### Calculated effective electron mass, effective hole mass, density and volume per atom of crystals of space group Cmcm

Calculations with PBEsol in VASP gave effective electron mass, effective hole mass, density and volume per atom for 7 crystals of space group Cmcm. The results are listed below.

| crystal | electron mass (mₑ) | hole mass (mₑ) | density (g/cm³) | volume per atom (Å³) |
|---|---|---|---|---|
| Y3ReO8 | 1.65 | 2.57 | 6.63 | 12.1 |
| NaAuO2 | 0.73 | 2.01 | 7.04 | 14.9 |
| KNaCl2 | 0.44 | 4.84 | 1.98 | 28.0 |
| Ta3N5 | 0.39 | 0.52 | 10.01 | 12.7 |
| KAuSe | 0.36 | 0.72 | 5.96 | 29.3 |
| RbAuSe | 0.36 | 0.74 | 6.26 | 32.0 |
| CsAuSe | 0.35 | 0.75 | 6.40 | 35.4 |

A larger volume per atom mostly goes with a smaller effective electron mass. NaAuO2 does not follow this. Its volume per atom is larger than that of Ta3N5, 14.9 Å³ against 12.7 Å³. Yet its effective electron mass is larger: 0.73 mₑ against 0.39 mₑ. Y3ReO8 has the largest effective electron mass in the table, 1.65 mₑ. The smallest effective electron mass belongs to CsAuSe, with 0.35 mₑ.